### Density of states near the Fermi level and work function for a set of films that contain aluminium

Listed below are the density of states near the Fermi level and work function of 10 films that contain aluminium, as calculated in CP2K with PBE. Prior to these calculations, the crystal structures were relaxed with PBEsol.

| crystal | crystal structure | film | DOS within 0.2 eV of the Fermi level (states/eV per atom) | work function (eV) |
|---|---|---|---|---|
| Al4Cu5Ir(010) | C2/m | 6.0 Å | 0.433 | 4.7 |
| Al3Pt2(10-10) | P-3m1 | 3.6 Å | 0.541 | 4.6 |
| AlCuRu2(100) | Pmn2_1 | 8.6 Å | 0.873 | 4.9 |
| Ti2AlMo(110) | Heusler | 6.7 Å | 1.103 | 4.5 |
| ZrHfAl6(100) | I4mm | 6.0 Å | 0.674 | 4.5 |
| MgAl2Cu(001) | Cmcm | 7.1 Å | 0.499 | 4.1 |
| AlFe3Co2(110) | P4/mmm | 3.9 Å | 0.703 | 4.5 |
| Al2Cu(10-10) | CdI2 type | 7.4 Å | 0.323 | 4.3 |
| AlPt(110) | – | 13 Å, Al at the surface | 0.363 | 4.9 |
| Al2GaPt3(110) | – | 13 Å, Ga at the surface | 0.386 | 4.8 |

Within this table, the work function and the density of states near the Fermi level show no clear relation to each other. Among these crystals, the density of states near the Fermi level is highest for Ti2AlMo(110) (1.103 states/eV per atom) and lowest for Al2Cu(10-10) (0.323 states/eV per atom). Among the 3 crystals that contain platinum, the density of states near the Fermi level averages 0.430 states/eV per atom, whereas the remaining crystals average 0.658 states/eV per atom.